### Computed maximum shift of a host atom and defect formation energy, point defects in crystals that contain carbon

For each of 14 point defects in crystals that contain carbon, the maximum shift of a host atom and defect formation energy were calculated with SevenNet-0 using SevenNet 0.13.0 and are given in the table below.

| crystal | crystal structure | defect | max. shift of a host atom (Å) | defect formation energy (eV) |
|---|---|---|---|---|
| Al2CO | P-6m2 | O vacancy, cell of 31 atoms | 0.0 | 4.773 |
| Si2SnC3 | Imm2 | C-on-Si antisite, cell of 30 atoms | 0.3 | 4.056 |
| Zr5CN4 | C2/m | N vacancy (site 2 of 2), cell of 29 atoms | 0.0 | 3.231 |
| SiC | wurtzite | C vacancy, +1.5% biaxial strain in the (0001) plane, cell of 35 atoms | 0.1 | 3.211 |
| Ta4Nb2CN5 | Pm | Nb vacancy (6-fold site), cell of 23 atoms | 0.2 | 3.201 |
| Ti6AlInC2 | P4/mmm | Ti vacancy (site 3 of 3), cell of 29 atoms | 0.1 | 2.973 |
| Si3SnC4 | R3m | C interstitial, cell of 33 atoms | 0.7 | 2.808 |
| TaC | I4/mmm | Ta vacancy, −1.6% biaxial strain in the (001) plane, cell of 31 atoms | 0.1 | 1.637 |
| Ti3CN2 | P-3m1 | H interstitial, cell of 49 atoms | 0.1 | 1.545 |
| B13C2 | R-3m | B vacancy (next to 2 C), cell of 29 atoms | 0.2 | 1.053 |
| SiC3 | P-4m2 | C-on-Si antisite, +1% biaxial strain in the (001) plane, cell of 32 atoms | 0.2 | 0.919 |
| Ta3WC2 | P3m1 | C vacancy (next to 3 Ta and 3 W), cell of 23 atoms | 0.0 | 0.875 |
| Ti4CN3 | P4/mmm | N-on-C antisite, cell of 32 atoms | 0.0 | -1.720 |
| Si2Ge3C | P3m1 | Ge-on-C antisite, cell of 54 atoms | 0.4 | -1.794 |

In this table, the defect formation energy and the maximum shift of a host atom show no clear relation. The defect formation energy is highest for the O vacancy in Al2CO, at 4.773 eV, and lowest for the Ge-on-C antisite in Si2Ge3C, at -1.794 eV.

Conventions: neutral defects, atoms exchanged with the pure elements.